## On the net spin moment per atom and formation energy of crystals that contain vanadium

The table below lists the net spin moment per atom and formation energy of 14 crystals that contain vanadium, which I calculated with PBEsol in VASP.

```
crystal,structure,net moment per atom (μB),formation energy (eV/atom)
MgV2ZnO6,Amm2,0.20,-2.3222
NbVO4,Pc,0.33,-2.6069
HfTi2VO8,Pm,0.08,-3.0015
V3Mn3Pb2,P-6m2,0.31,0.2462
NbVRu2O8,Immm,0.09,-1.8647
VPO3,R3m,0.00,-1.8411
Zr3VO8,Pm-3m,0.08,-3.1127
VWO4,Immm,0.01,-2.2620
Ba2VBiO6,P4/mmm,0.04,-2.3007
LiVPO5,Pnma,0.12,-2.4323
VBe12,I4/mmm,0.03,-0.0981
Hf2NbVN4,C2/m,0.05,-1.5791
TaVO4,Pmma,0.33,-2.5137
VTe2,CdI2 type,0.18,-0.3158
```

I find the highest formation energy for V3Mn3Pb2, at 0.2462 eV/atom, and the lowest for Zr3VO8, at -3.1127 eV/atom. If there is a connection between net spin moment per atom and formation energy in these crystals, the table does not show it clearly. Of the crystals in the table, 10 contain oxygen. Their mean formation energy is -2.4258 eV/atom, against -0.4367 eV/atom for the remaining ones.